We calculated the formation energy and volume per atom of 10 crystals of four elements. The method was r2SCAN, and the program was the unnamed code. The results fill the table below. One column needs no calculation. The mean atomic mass comes straight from the formula.

| crystal | structure | mean atomic mass (u) | formation energy (eV/atom) | volume per atom (Å³) |
|---|---|---|---|---|
| CoCu2Au3Sn6 | P-3m1 | 124.10 | −0.035 | 20.3 |
| Al2GaBiAs2 | P3m1 | 80.42 | −0.296 | 25.8 |
| NaLiSb2Se4 | P2_1/m | 73.67 | −0.698 | 25.4 |
| TiNbInC | P6_3mc | 66.90 | −0.714 | 15.3 |
| Al2GaCu3S6 | C2/m | 42.22 | −0.737 | 18.8 |
| TiTaNb2C4 | P4mm | 57.83 | −0.821 | 11.0 |
| CuAuRe2O8 | I-4 | 63.41 | −1.208 | 13.2 |
| TaPb2BiO6 | I4/m | 90.03 | −1.853 | 15.0 |
| Li4VCO6 | C2 | 15.56 | −2.181 | 9.7 |
| TaNb2BiO10 | Amm2 | 52.55 | −2.275 | 17.6 |

As a rule, the formation energy goes up with the volume per atom. It is a tendency, not a law. The tendency does not hold for TaNb2BiO10 and TiTaNb2C4. With 17.6 Å³ against 11.0 Å³, TaNb2BiO10 has the larger volume per atom, but with −2.275 eV/atom against −0.821 eV/atom, its formation energy is lower.

The volume per atom ranges from 9.7 Å³ for Li4VCO6 up to 25.8 Å³ for Al2GaBiAs2. Split the table in two. The 3 crystals that contain carbon average 12.0 Å³ in volume per atom, the rest 19.4 Å³.